Maximum shift of a host atom and outward shift of the neighbours for a set of point defects in crystals that contain nitrogen

This table holds 10 point defects in crystals that contain nitrogen. Each row gives the maximum shift of a host atom and outward shift of the neighbours, calculated with PBEsol in VASP.

```
crystal    crystal structure                                                                     defect  max. shift of a host atom (Å)  mean outward shift of neighbours (Å)
Ga3AlN4                 Amm2                                               Al vacancy, cell of 31 atoms                          0.265                                  0.26
ScGaIn2N4               P3m1                                 In vacancy (site 1 of 2), cell of 31 atoms                          0.231                                  0.15
TaNbCN                  P3m1                  C-on-N antisite (next to 3 Nb and 3 Ta), cell of 32 atoms                          0.042                                 -0.02
YSc5N6                 P-3m1                                 Sc vacancy (site 2 of 3), cell of 35 atoms                          0.166                                  0.16
ZrHfTiN3                P2/m                                 Ti vacancy (site 1 of 2), cell of 23 atoms                          0.096                                  0.10
Mg3H3N                 Pm-3m                                               Mg vacancy, cell of 55 atoms                          0.153                                  0.12
ZrHf4N5                 R-3m                          Zr-on-Hf antisite (site 2 of 2), cell of 30 atoms                          0.038                                  0.04
Al3InN4                 P3m1                                               In vacancy, cell of 31 atoms                          0.192                                  0.06
Nb2CN                  P-3m1  C-on-N antisite, +2% biaxial strain in the (0001) plane, cell of 36 atoms                          0.022                                 -0.01
Ca2BrN                  R-3m                                                N vacancy, cell of 27 atoms                          0.153                                  0.15
```

The maximum shift of a host atom and the outward shift of the neighbours tend to rise together. A larger maximum shift of a host atom usually goes with a larger outward shift of the neighbours. An exception is the In vacancy in Al3InN4 against the N vacancy in Ca2BrN. Its maximum shift of a host atom is larger (0.192 Å against 0.153 Å), yet its outward shift of the neighbours is smaller (0.06 Å against 0.15 Å).